**Energy above the bulk, band gap, layer spacing and mean nearest-neighbour distance calculated for sheets that contain nitrogen**

In this example, 7 sheets that contain nitrogen are compared. Their energy above the bulk, band gap, layer spacing and mean nearest-neighbour distance were calculated with rVV10, using the unnamed plane-wave code.

| crystal | form | energy above the bulk (J/m²) | band gap (eV) | layer spacing (Å) | mean nearest-neighbour distance (Å) |
|---|---|---|---|---|---|
| AlN | 2 layers | 0.57 | 2.401 | 3.02 | 1.81 |
| FeSn2C6N6 | 2 layers | 0.57 | 3.332 | 5.45 | 1.37 |
| CoC2S2N2 | 3 layers | 0.32 | 0.000 | 5.72 | 1.41 |
| PdN2O6 | 2 layers | 0.38 | 1.443 | 4.59 | 1.35 |
| AgNO2 | 2 layers | 0.51 | 1.104 | 3.56 | 1.48 |
| Ge4NClF4 | 2 layers | 0.43 | 1.545 | 5.27 | 1.99 |
| Ge2BrN | 2 layers | 0.34 | 1.049 | 10.71 | 2.20 |

When the crystals are compared in pairs, the one with the larger band gap usually also has the higher energy above the bulk. The trend does not hold everywhere. Compared with AgNO2, PdN2O6 has a larger band gap (1.443 eV against 1.104 eV), but its energy above the bulk is lower (0.38 J/m² against 0.51 J/m²). The largest band gap in the table is found for FeSn2C6N6 (3.332 eV), and the smallest band gap for CoC2S2N2 (0.000 eV).